For 9 films with (110) faces, the table gives the surface energy, mean nearest-neighbour distance and net spin moment per atom obtained from PBEsol calculations in VASP 6.6.1.

| crystal | crystal structure | film | surface energy (J/m²) | mean nearest-neighbour distance (Å) | net moment per atom (μB) |
|---|---|---|---|---|---|
| CoGe(110) | CsCl type | 12.2 Å | 0.8 | 2.43 | 0.29 |
| MnNi2Sn(110) | Heusler | 4.2 Å | 1.5 | 2.47 | 1.12 |
| MnAlNi2(110) | Heusler | 6.1 Å | 2.0 | 2.43 | 1.01 |
| Fe2PdPt(110) | Pmmm | 6.5 Å | 2.0 | 2.59 | 1.71 |
| GaFe3(110) | Fm-3m | 4.0 Å | 2.2 | 2.39 | 1.84 |
| CoNi2Cu2(110) | I4/mmm | 5.3 Å | 2.4 | 2.42 | 0.61 |
| FeCo3(110) | Pmmm | 6.0 Å | 2.5 | 2.42 | 1.89 |
| FeNi(110) | P4/mmm | 3.4 Å | 2.6 | 2.36 | 1.77 |
| Ni(110) | fcc | 14.7 Å | 2.7 | 2.41 | 0.64 |

The mean nearest-neighbour distance and the surface energy tend to move in opposite directions: crystals with a larger mean nearest-neighbour distance mostly show a lower surface energy. With a mean nearest-neighbour distance of 2.59 Å, Fe2PdPt(110) exceeds CoGe(110) (2.43 Å) in this respect, yet the surface energy of Fe2PdPt(110), 2.0 J/m², is higher than that of CoGe(110), 0.8 J/m².